### Calculated distance to the site's neighbours and change in volume per atom of point defects in crystals that contain titanium

This table gives distance to the site's neighbours and change in volume per atom for 11 point defects in crystals that contain titanium. The values are not measured. They were calculated with PET-OMat-S, using UPET.

| crystal | crystal structure | defect | mean distance to neighbours (Å) | change in volume (%) |
|---|---|---|---|---|
| TiO2 | C2/m | 6.25% N | 1.802 | 0.600 |
| BaTiO3 | Cmm2 | Zr-doped, +3% biaxial strain in the (110) plane, cell of 30 atoms | 1.996 | 1.087 |
| HfTiH4 | R-3m | 25% Zr | 2.043 | 0.797 |
| TiNb2Mo2N5 | P3m1 | 25% V | 2.117 | -1.366 |
| HfTi2N3 | P-3m1 | 25% Mo | 2.193 | 0.664 |
| Ba2TiPbO6 | Fm-3m | In-doped, cell of 40 atoms | 2.203 | -0.407 |
| TiSiC2 | R3m | In-doped, cell of 28 atoms | 2.257 | 3.301 |
| TiB | Pnma | W-doped, cell of 32 atoms | 2.375 | -0.530 |
| ZrTi2CN2 | I4mm | P-doped, cell of 30 atoms | 2.386 | 4.165 |
| HfTiN2 | P4/mmm | 12.5% As | 2.445 | 9.831 |
| Ti | hcp | 2.08% Ga | 2.880 | -0.376 |

Of all crystals in the table, Ti with 2.08% Ga has the largest distance to the site's neighbours and TiO2 with 6.25% N the smallest. For these crystals, the distance to the site's neighbours and the change in volume per atom are not related in any obvious way. Although W-doped TiB and P-doped ZrTi2CN2 are almost equal in distance to the site's neighbours (2.375 Å, 2.386 Å), they differ clearly in change in volume per atom (-0.530 %, 4.165 %).